# Crystals of two elements compared by density of states near the Fermi level, entropy at 298 K and basal-plane Drude plasma energy

We calculated the density of states near the Fermi level, entropy at 298 K and basal-plane Drude plasma energy of 10 crystals of two elements with PBEsol, running the calculations in VASP. The table gathers the results. The mean atomic mass in the table is not a result of the calculations. It follows directly from the chemical formula.

| crystal | DOS within 0.2 eV of the Fermi level (states/eV per atom) | entropy at 298 K (J/(K·mol of atoms)) | mean atomic mass (u) | basal-plane Drude plasma energy (eV) |
|---|---|---|---|---|
| Al4Cu (I4/mmm) | 0.34 | 28.2 | 34.3 | 9.822 |
| PdRu (P4/mmm) | 1.48 | 33.9 | 103.7 | 7.800 |
| CdPt (P4/mmm) | 0.27 | 41.7 | 153.7 | 6.641 |
| NaHg2 (P6/mmm) | 0.32 | 52.9 | 141.4 | 5.882 |
| HfB2 (P6/mmm) | 0.10 | 13.9 | 66.7 | 4.832 |
| HfRu (CsCl type) | 0.23 | 33.9 | 139.8 | 4.537 |
| ZrB2 (P6/mmm) | 0.10 | 11.8 | 37.6 | 4.512 |
| CaSi2 (I4_1/amd) | 0.26 | 27.0 | 32.1 | 4.414 |
| HfC (rock salt) | 0.14 | 19.4 | 95.3 | 3.508 |
| TaP (WC type) | 0.15 | 24.3 | 106.0 | 1.904 |

In this table, density of states near the Fermi level and entropy at 298 K tend to move in the same direction, with a higher density of states near the Fermi level in most cases pairing with a higher entropy at 298 K. Not every pair follows this rule. Al4Cu has a higher density of states near the Fermi level than CdPt (0.34 states/eV per atom against 0.27 states/eV per atom), yet its entropy at 298 K is lower: 28.2 J/(K·mol of atoms) against 41.7 J/(K·mol of atoms). Start by finding the ends of the range. NaHg2 has the highest entropy at 298 K in the table, 52.9 J/(K·mol of atoms), and ZrB2 has the lowest entropy at 298 K, 11.8 J/(K·mol of atoms).